**Point defects in crystals that contain indium: change in volume per atom and distance to the site's neighbours**

Here we turn to 15 point defects in crystals that contain indium, whose change in volume per atom and distance to the site's neighbours were calculated with PBEsol. All calculations were made in Quantum ESPRESSO, and the table below sets out the results.

```
crystal     crystal structure                                                              defect  change in volume (%)  mean distance to neighbours (Å)
InBSbN                   P3m1                    25% Si, −1.2% biaxial strain in the (0001) plane                  4.03                             1.95
In6As5N                  P31m                                          Ga-doped, cell of 36 atoms                 -1.29                             1.97
GaIn5N6                  P3m1                                          Zn-doped, cell of 36 atoms                 -1.50                             2.03
In5BP2N4                 P3m1                                          Sn-doped, cell of 36 atoms                  0.66                             2.12
In2CS                    P3m1                                           N-doped, cell of 36 atoms                  0.14                             2.23
Al3GaIn2N6                 Cm                                                            16.7% Hg                  3.91                             2.24
InN                  wurtzite                                                              25% Pb                  5.71                             2.27
AlInO2               P6_3/mmc                                          Cd-doped, cell of 32 atoms                  0.11                             2.32
YSc2InN4                 R-3m                                                               25% C                  2.82                             2.35
YIn3N4                  Pm-3m                                                             6.25% C                  0.55                             2.36
InP               zinc blende                                          Li-doped, cell of 32 atoms                 -1.33                             2.41
GaIn3N4                  P3m1                                          Si-doped, cell of 32 atoms                  3.72                             2.43
AlIn5As3P3               P3m1                                          Hg-doped, cell of 36 atoms                 -0.26                             2.53
Al2InAs3                 P3m1  Mg-doped, −1% biaxial strain in the (0001) plane, cell of 24 atoms                  1.14                             2.55
RbIn6Au4                P-6m2                                                              25% Cu                 -2.92                             2.83
```

The distance to the site's neighbours and the change in volume per atom do not appear to be related in any clear way for these crystals. A similar distance to the site's neighbours does not mean a similar change in volume per atom, as InBSbN with 25% Si and Ga-doped In6As5N show. Their distance to the site's neighbours is 1.95 Å and 1.97 Å, their change in volume per atom 4.03 % and -1.29 %.